Silicon vacancies in crystals that contain oxygen: defect formation energy and gap between filled and empty levels

We have now calculated the defect formation energy and gap between filled and empty levels for 7 silicon vacancies in crystals that contain oxygen, using PBEsol in Quantum ESPRESSO 7.5, and the results are collected in the table.

| crystal | crystal structure | defect | defect formation energy (eV) | gap between filled and empty levels (eV) |
|---|---|---|---|---|
| ZrSi3O8 | P3 | Si vacancy (site 3 of 3), cell of 35 atoms | 14.9 | 0.09 |
| Si3GeO8 | C2 | Si vacancy (site 2 of 2), cell of 47 atoms | 16.3 | 0.67 |
| Li2TiSiO5 | P4/nmm | Si vacancy, cell of 35 atoms | 15.0 | 1.04 |
| ZrSiO4 | I4_1/amd | Si vacancy, cell of 35 atoms | 15.3 | 0.00 |
| Li2SiO3 | Cmc2_1 | Si vacancy, cell of 35 atoms | 11.4 | 0.45 |
| HfTiSi2O8 | P3 | Si vacancy (site 2 of 2), cell of 35 atoms | 13.4 | 2.31 |
| SiO2 | P3_221 | Si vacancy, cell of 26 atoms | 7.7 | 0.21 |

As far as this table goes, the gap between filled and empty levels and the defect formation energy look unrelated. The Si vacancy in HfTiSi2O8 comes out on top for gap between filled and empty levels with 2.31 eV, while the Si vacancy in ZrSiO4 sits at the bottom with 0.00 eV. We treat the defects as neutral, with energies given for exchange of atoms with the pure elements.